## Computed maximum atomic spin moment and gap between filled and empty levels for selected point defects in crystals that contain oxygen

We calculated the maximum atomic spin moment and gap between filled and empty levels for 10 point defects in crystals that contain oxygen with HSE03 in the unnamed plane-wave code. The results are given in the table. The structures used here had first been relaxed with a different method, PBEsol.

```
crystal    crystal structure                                                              defect  max. spin moment of an atom (μB)  gap between filled and empty levels (eV)
Mg3Zn2O5                R-3m                                        Zn vacancy, cell of 39 atoms                              0.24                                      0.00
Ba2ZrTiO6               P4mm                                          As-doped, cell of 40 atoms                              0.34                                      0.00
ScZnAlO4                 R3m  Cu-doped, −3% biaxial strain in the (0001) plane, cell of 28 atoms                              0.63                                      0.00
LiAlO2              P4_12_12                                        Li vacancy, cell of 31 atoms                              0.23                                      0.03
ScAl3O6                   R3                          Al vacancy (site 3 of 3), cell of 39 atoms                              0.50                                      0.11
Cu2PdO4               I4_1/a                                        Pd vacancy, cell of 27 atoms                              0.53                                      0.25
ZnO                 wurtzite                                                             6.25% N                              0.46                                      0.64
HfTi3O8                 C222                          Ti vacancy (site 2 of 2), cell of 35 atoms                              0.81                                      1.35
MgMn4O6                  P-1                                    F interstitial, cell of 34 atoms                              3.97                                      1.82
MgZnSi2O6                 R3                                                             7.14% V                              0.80                                      2.99
```

When the crystals were compared by gap between filled and empty levels and by maximum atomic spin moment, a larger gap between filled and empty levels was mostly matched by a larger maximum atomic spin moment. One exception was ZnO with 6.25% N. Its gap between filled and empty levels of 0.64 eV was larger than the 0.00 eV of Cu-doped ScZnAlO4, but its maximum atomic spin moment of 0.46 μB was smaller than the 0.63 μB of Cu-doped ScZnAlO4. We also recorded an exception for the Li vacancy in LiAlO2 against As-doped Ba2ZrTiO6. With gap between filled and empty levels values of 0.03 eV and 0.00 eV, the Li vacancy in LiAlO2 was the one with the larger gap between filled and empty levels, but its maximum atomic spin moment (0.23 μB) was smaller than that of As-doped Ba2ZrTiO6 (0.34 μB). At one end of the range stood the F interstitial in MgMn4O6, with a maximum atomic spin moment of 3.97 μB, the largest maximum atomic spin moment in the table. At the other end stood the Li vacancy in LiAlO2, with 0.23 μB. Averaged over the 3 crystals that contain magnesium, the maximum atomic spin moment was 1.67 μB. The remaining crystals averaged 0.50 μB.